# Effective electron mass, minimum direct gap and ionisation energy for a set of single layers

Listed below are 7 single layers together with their effective electron mass, minimum direct gap and ionisation energy, as calculated in Quantum ESPRESSO at the PBE level.

| crystal | electron mass (mₑ) | minimum direct gap (eV) | ionisation energy (eV) |
|---|---|---|---|
| CuI | 0.3 | 2.1 | 4.8 |
| CuBr | 0.4 | 1.5 | 5.3 |
| Al2NCl | 0.7 | 2.6 | 5.4 |
| HgI2 | 0.5 | 1.8 | 6.2 |
| CdI2 | 0.5 | 2.6 | 6.4 |
| CdCl2 | 0.5 | 3.9 | 8.0 |
| MgCl2 | 0.4 | 6.0 | 8.3 |

- The largest minimum direct gap in the table belongs to MgCl2, at 6.0 eV, and the smallest to CuBr, at 1.5 eV.
- There is a tendency, rather than a strict rule, for a higher ionisation energy to accompany a larger minimum direct gap.
- The trend does not hold for CuBr and CuI. Although the ionisation energy of CuBr is higher (5.3 eV against 4.8 eV), its minimum direct gap of 1.5 eV is smaller than the 2.1 eV of CuI.
- Averaged over the 3 crystals that contain chlorine, the minimum direct gap is 4.2 eV. For the remaining crystals it is 2.0 eV.